**Crystals of space group R3m: bulk modulus and Young's modulus**

The table below lists the bulk modulus and Young's modulus of 14 crystals of space group R3m, as calculated with LDA in CP2K 2026.2.

| crystal | bulk modulus (GPa) | Young's modulus (GPa) |
|---|---|---|
| BiSb3Se6 | 47.8 | 74.34 |
| Sn4TeSeS6 | 43.6 | 64.42 |
| GeBi2Te3S | 44.6 | 68.15 |
| BiPTe2S | 42.1 | 63.91 |
| GaAlN2 | 159.5 | 229.78 |
| BiSbTe2Se | 45.3 | 68.44 |
| BiSbSe3 | 47.4 | 73.14 |
| BiSb7 | 43.5 | 67.05 |
| Ga2PBr | 30.4 | 36.83 |
| BiAsTe2S | 40.9 | 63.37 |
| GaTlGe2Te2 | 33.5 | 51.01 |
| Bi2Sb2Te3S3 | 44.0 | 65.94 |
| GaBN2 | 255.2 | 358.82 |
| InSe | 29.4 | 39.89 |

The extremes of the Young's modulus in this set are GaBN2, at 358.82 GPa, and Ga2PBr, at 36.83 GPa, the former being the highest and the latter the lowest. A higher bulk modulus is usually accompanied by a higher Young's modulus in this table. An exception is Sn4TeSeS6 compared with BiSb7. Its bulk modulus is higher: 43.6 GPa versus 43.5 GPa. Its Young's modulus is lower: 64.42 GPa versus 67.05 GPa. Those 4 crystals in the table that contain gallium average 169.11 GPa in Young's modulus, while the others average 64.86 GPa.